# Calculated net spin moment per atom and formation energy of crystals of four elements

We calculate the net spin moment per atom and formation energy of 6 crystals of four elements with PBE, using VASP, and collect the values in the table below. The formula alone fixes the mean atomic mass, so this column is not a calculated result.

| crystal | structure | mean atomic mass (u) | net moment per atom (μB) | formation energy (eV/atom) |
|---|---|---|---|---|
| Nb5FeRh10C4 | P4/m | 79.9 | 0.2 | 0.063 |
| Nb9Fe2Ni2Si | I4/mcm | 78.1 | 0.2 | −0.207 |
| Co3PdSiGe | Pm | 64.0 | 0.3 | −0.277 |
| Sc2GaFe12Ge11 | P-6m2 | 62.6 | 0.0 | −0.297 |
| Cr4InCuS8 | F-43m | 45.9 | 0.9 | −0.673 |
| HfTa2NiO8 | P2 | 60.6 | 0.2 | −2.665 |

Where the mean atomic mass is higher, the formation energy is mostly higher too. The tendency does not hold between HfTa2NiO8 and Cr4InCuS8: the mean atomic mass is 60.6 u for HfTa2NiO8 and 45.9 u for Cr4InCuS8, but the formation energy is −2.665 eV/atom for HfTa2NiO8 and −0.673 eV/atom for Cr4InCuS8, so HfTa2NiO8 has the lower formation energy.

For the 3 crystals that contain iron, the mean formation energy comes to −0.147 eV/atom. The remaining crystals average −1.205 eV/atom. Of all entries, Nb5FeRh10C4 reaches the highest formation energy (0.063 eV/atom), while HfTa2NiO8 shows the lowest (−2.665 eV/atom).